This section collects maximum shift of a host atom and defect formation energy for 14 nitrogen interstitials. The values are results of PET-OMat-S calculations carried out with UPET 0.3.1.

```
crystal    crystal structure                                                                      defect  max. shift of a host atom (Å)  defect formation energy (eV)
Nb                    I4/mmm   N interstitial, +1.5% biaxial strain in the (001) plane, cell of 33 atoms                          0.394                          -2.2
YS                 rock salt                                            N interstitial, cell of 33 atoms                          0.363                          -0.5
YScN2                 P4/mmm                                            N interstitial, cell of 33 atoms                          0.624                           1.8
TiCrMo2B4               Amm2                                            N interstitial, cell of 25 atoms                          0.498                           1.9
Zn3Ni2Si               Fd-3m                                            N interstitial, cell of 25 atoms                          0.275                           2.0
Co2SiGe                 P2_1                                            N interstitial, cell of 33 atoms                          0.340                           2.0
Cu2As                 P4/nmm                                            N interstitial, cell of 25 atoms                          0.414                           2.2
Nb3CN2                 P-6m2                                            N interstitial, cell of 25 atoms                          0.448                           2.5
AlPt                   P2_13                                            N interstitial, cell of 33 atoms                          0.344                           2.5
Hf4CN3                 Pm-3m                                            N interstitial, cell of 33 atoms                          0.202                           2.9
CuAu7                  Fm-3m                                            N interstitial, cell of 33 atoms                          0.277                           2.9
AlGaIn2N4                 Pm                                            N interstitial, cell of 33 atoms                          0.609                           3.0
Os                       hcp  N interstitial, +1.5% biaxial strain in the (0001) plane, cell of 37 atoms                          0.128                           3.2
NbW2CN2                   C2                                            N interstitial, cell of 25 atoms                          0.598                           3.9
```

No clear connection between the defect formation energy and the maximum shift of a host atom can be seen in these data.

The defects are neutral, and their energies refer to atoms exchanged with the pure elements.